### Summary of degrees of spin polarisation near the Fermi level for crystals that contain tin

This table holds calculated degrees of spin polarisation near the Fermi level for 12 crystals that contain tin, obtained with WC in SIESTA. Before these calculations, the crystal structures were relaxed with PBEsol. Unlike the other columns, the mean atomic mass was fixed by the formula alone.

| crystal | structure | degree of spin polarisation (%) | mean atomic mass (u) |
|---|---|---|---|
| Sr2RuSnO6 | I4/m | 99.7 | 49.10 |
| FeRu2Sn | Heusler | 62.5 | 94.17 |
| MnAg2Sn | Heusler | 32.9 | 97.35 |
| MnSn2 | I4/mcm | 29.1 | 97.45 |
| VSn2 | P6_222 | 26.3 | 96.12 |
| MnCu2Sn | Cmcm | 22.0 | 75.19 |
| TaRuSn2O6 | Fm-3m | 20.4 | 61.54 |
| Mn3Sn | P6_3/mmc | 11.4 | 70.88 |
| MnRh2Sn | Heusler | 11.0 | 94.87 |
| RuSnPb2O6 | P4/mmm | 10.0 | 73.02 |
| Fe3Sn | P6_3/mmc | 4.2 | 71.56 |
| Ru6GeSn | R-3m | 1.0 | 99.72 |

We saw no clear link between the degree of spin polarisation near the Fermi level and the mean atomic mass of these crystals. The lowest degree of spin polarisation near the Fermi level in the table belonged to Ru6GeSn (1.0 %), the highest to Sr2RuSnO6 (99.7 %).